**Surface energy and mean nearest-neighbour distance across a set of films with (311) faces**

Each row of the table is one of 11 films with (311) faces, and the columns give the surface energy and mean nearest-neighbour distance. These numbers were not measured but calculated, with PET-OMAD-S in UPET.

```
crystal     crystal structure    film  surface energy (J/m²)  mean nearest-neighbour distance (Å)
SrB6(311)               Pm-3m   5.0 Å                  2.253                                1.835
Al2Pt(311)       antifluorite  10.7 Å                  1.823                                2.484
W(311)                    bcc   6.7 Å                  3.967                                2.583
Ru(311)                   fcc  13.5 Å                  3.289                                2.586
Rh(311)                   fcc  17.1 Å                  2.660                                2.625
Nb(311)                   bcc   5.0 Å                  2.558                                2.656
Pd(311)                   fcc  10.5 Å                  1.833                                2.669
LiCd(311)               Fd-3m   7.8 Å                  0.804                                2.741
Al(311)                   fcc   8.5 Å                  1.118                                2.771
In(311)                   fcc   9.7 Å                  0.455                                3.148
Sr(311)                   bcc   5.1 Å                  0.364                                3.985
```

The surface energy spans a range from 0.364 J/m² for Sr(311) up to 3.967 J/m² for W(311). These are the lowest and highest values in the table. As a rule, crystals with a higher surface energy have a smaller mean nearest-neighbour distance, though the rule does not hold in every case. Ru(311) does not follow this pattern. Its surface energy of 3.289 J/m² is higher than the 2.253 J/m² of SrB6(311), yet its mean nearest-neighbour distance, 2.586 Å, is larger than that of SrB6(311) (1.835 Å).